Maximum atomic spin moments computed for a set of crystals of space group C2/m

Below are the calculated maximum atomic spin moments of 8 crystals of space group C2/m. The calculations used RPBE as implemented in GPAW 26.7.0. The crystal structures used here had been relaxed beforehand with PBE. The mean atomic mass is not a result of the calculations, but follows directly from the chemical formula.

| crystal | mean atomic mass (u) | max. spin moment of an atom (μB) |
|---|---|---|
| Sr2RuSnO6 | 49.10 | 1.41 |
| Co2Cu | 60.47 | 1.66 |
| FeGe | 64.24 | 1.84 |
| Mn4HgO8 | 42.18 | 2.72 |
| MnSb4 | 108.40 | 2.83 |
| Mn4ZnO8 | 31.78 | 3.80 |
| MnH4Br2O2 | 27.86 | 4.43 |
| MnH4Cl2O2 | 17.99 | 4.44 |

Of all the entries, MnH4Cl2O2 reaches the largest maximum atomic spin moment and Sr2RuSnO6 the smallest, with 4.44 μB and 1.41 μB respectively. In most pairs of crystals, the one with the larger maximum atomic spin moment has the lower mean atomic mass. The comparison of MnSb4 with Sr2RuSnO6 runs against the tendency: the maximum atomic spin moment of MnSb4 is larger (2.83 μB against 1.41 μB), whereas its mean atomic mass is higher (108.40 u against 49.10 u). Separating the table into crystals that contain manganese and those that do not gives mean maximum atomic spin moments of 3.64 μB for the 5 in the first group and 1.64 μB for the rest.